Computed values for point defects in crystals that contain arsenic: maximum shift of a host atom, outward shift of the neighbours and defect formation energy

The table below lists the maximum shift of a host atom, outward shift of the neighbours and defect formation energy of 11 point defects in crystals that contain arsenic, all calculated with MACE-MPA-0+D3(BJ) in MACE.

```
crystal,crystal structure,defect,max. shift of a host atom (Å),mean outward shift of neighbours (Å),defect formation energy (eV)
Al4SbAs3,P3m1,"As vacancy (site 3 of 3), cell of 31 atoms",1.526,-0.465,3.22
Ga2In3As5,R3m,"Ga vacancy (site 1 of 2), cell of 39 atoms",0.522,-0.288,2.14
Ga3In4As7,R3m,"In vacancy (site 2 of 4), cell of 41 atoms",0.485,-0.450,2.21
AlInAsP,R3m,"Al vacancy, cell of 27 atoms",0.483,-0.114,2.88
Al2In2BAs5,Cm,"In vacancy (site 2 of 2), cell of 29 atoms",0.469,-0.369,1.76
Al3In2SbAs4,R3m,"In vacancy (next to 3 As and 1 Sb), cell of 29 atoms",0.429,-0.414,2.04
ZnGeAs2,I-42d,"Ge vacancy, cell of 31 atoms",0.419,-0.414,2.32
In4AsPN2,I-42m,"As vacancy, cell of 31 atoms",0.387,-0.381,1.24
Li3As,P6/mmm,"Li vacancy (6-fold site), cell of 31 atoms",0.238,-0.089,0.95
Al3SbAsP,Cm,"Al-on-Sb antisite, cell of 54 atoms",0.158,-0.086,1.77
AlGa2As3,P3m1,"Al-on-As antisite (next to 4 Ga), cell of 24 atoms",0.036,0.016,1.79
```

The largest maximum shift of a host atom in the table belongs to the As vacancy in Al4SbAs3 (1.526 Å), the smallest to the Al-on-As antisite in AlGa2As3 (0.036 Å). The maximum shift of a host atom tends to run against the outward shift of the neighbours. Crystals whose outward shift of the neighbours is larger mostly show a smaller maximum shift of a host atom, though not in every case. Compare the Ga vacancy in Ga2In3As5 with the In vacancy in Al3In2SbAs4. The outward shift of the neighbours is −0.288 Å for the Ga vacancy in Ga2In3As5 and −0.414 Å for the In vacancy in Al3In2SbAs4, so that of the Ga vacancy in Ga2In3As5 is larger. Even so, the maximum shift of a host atom of the Ga vacancy in Ga2In3As5, 0.522 Å, is larger than that of the In vacancy in Al3In2SbAs4, 0.429 Å. The same kind of exception appears when the Al vacancy in AlInAsP is set beside the Ge vacancy in ZnGeAs2. Here the Al vacancy in AlInAsP has the larger outward shift of the neighbours (−0.114 Å, compared with −0.414 Å), and yet its maximum shift of a host atom is larger (0.483 Å, compared with 0.419 Å).